The table lists the Debye temperature, longitudinal speed of sound and Young's modulus of 11 crystals of space group Imm2, calculated with PBEsol in VASP.

| crystal | elastic Debye temperature (K) | longitudinal speed of sound (km/s) | Young's modulus (GPa) |
|---|---|---|---|
| Al3In2As4P | 322 | 5.103 | 88.77 |
| AuSi2P3 | 377 | 5.704 | 120.20 |
| Cd3SeS2 | 205 | 3.969 | 45.95 |
| ScGaInN3 | 439 | 6.388 | 145.48 |
| In5Sb3As2 | 209 | 3.689 | 58.15 |
| Ga2InAs2P | 319 | 4.853 | 98.56 |
| Ga3As2P | 362 | 5.242 | 115.31 |
| GaIn2AsP2 | 307 | 4.823 | 90.80 |
| CdHg2S3 | 178 | 3.509 | 44.61 |
| AlCuAg | 306 | 4.800 | 103.07 |
| CdHg4S5 | 173 | 3.412 | 44.36 |

Extremes of longitudinal speed of sound: maximum 6.388 km/s (ScGaInN3), minimum 3.412 km/s (CdHg4S5). A higher Debye temperature mostly goes with a higher longitudinal speed of sound in these crystals.

A deviation: In5Sb3As2 has Debye temperature 209 K and longitudinal speed of sound 3.689 km/s, while Cd3SeS2 has Debye temperature 205 K and longitudinal speed of sound 3.969 km/s. Although the Debye temperature of In5Sb3As2 is higher, its longitudinal speed of sound is lower. Crystals that contain sulfur (3 in the table) average 3.630 km/s in longitudinal speed of sound, against 5.075 km/s for the others.